# Net spin moment per atom, volume per atom and formation energy across crystals of space group P-3m1

We ran PBE in VASP 6.6.1 on 11 crystals of space group P-3m1. What came out is the net spin moment per atom, volume per atom and formation energy you see in the table. The mean atomic mass is just the formula, worked out. No calculation needed.

| crystal | net moment per atom (μB) | mean atomic mass (u) | volume per atom (Å³) | formation energy (eV/atom) |
|---|---|---|---|---|
| MnCrBi2 | 1.737 | 131.2 | 23.6 | 0.296 |
| Ca3Mn7BC | 1.246 | 44.0 | 15.4 | 0.177 |
| V2Pd2RhSn | 0.691 | 89.4 | 15.8 | −0.176 |
| Na2FeCoO4 | 0.606 | 28.1 | 10.3 | −1.327 |
| Hf4Cr2CN | 0.575 | 105.5 | 15.5 | −0.445 |
| NbMnP2 | 0.495 | 52.4 | 14.4 | −0.750 |
| ScCrAu2O4 | 0.375 | 69.4 | 13.2 | −1.735 |
| LaTiAl2O6 | 0.100 | 33.7 | 11.9 | −2.867 |
| TaCo4W | 0.001 | 100.1 | 12.3 | −0.109 |
| Mg4ZnNiGe2 | 0.000 | 45.8 | 19.0 | −0.071 |
| Li3MnZn2Ge2 | 0.000 | 44.0 | 16.1 | −0.192 |

Now compare the volume per atom with the formation energy. A larger volume per atom mostly comes with a higher formation energy. The trend isn't perfect. Compare Hf4Cr2CN with TaCo4W. Volume per atom: 15.5 Å³ and 12.3 Å³. Formation energy: −0.445 eV/atom and −0.109 eV/atom. So Hf4Cr2CN has the larger volume per atom, but its formation energy is lower. For the volume per atom, the two ends are MnCrBi2 at 23.6 Å³ and Na2FeCoO4 at 10.3 Å³.